Computed mean nearest-neighbour distances of crystals of space group C2/c that contain oxygen

I ran rigid-ion Morse calculations in LAMMPS for 7 crystals of space group C2/c that contain oxygen, and the table gives the mean nearest-neighbour distances that came out of them. The mean atomic mass is given by the formula and does not depend on the calculations.

```
crystal  mean atomic mass (u)  mean nearest-neighbour distance (Å)
CaSi2O5                 22.03                                1.725
TiSi2O6                 22.23                                1.631
TiO2                    26.62                                1.772
SiGeO4                  27.45                                1.640
CaGe2O5                 33.17                                1.818
CaSn2O5                 44.69                                1.992
SnO2                    50.24                                1.952
```

The largest mean nearest-neighbour distance in the table belongs to CaSn2O5, at 1.992 Å, and the smallest to TiSi2O6, at 1.631 Å. A higher mean atomic mass usually goes with a larger mean nearest-neighbour distance here. The tendency does not hold for TiSi2O6 and CaSi2O5. The mean atomic mass of TiSi2O6 is 22.23 u and that of CaSi2O5 is 22.03 u, but the mean nearest-neighbour distance of TiSi2O6, 1.631 Å, is smaller than the 1.725 Å of CaSi2O5. The series CaSi2O5 1.725 Å, CaGe2O5 1.818 Å, CaSn2O5 1.992 Å differs in a single element, taken from successive rows of one group, and the mean nearest-neighbour distance grows from each member to the next.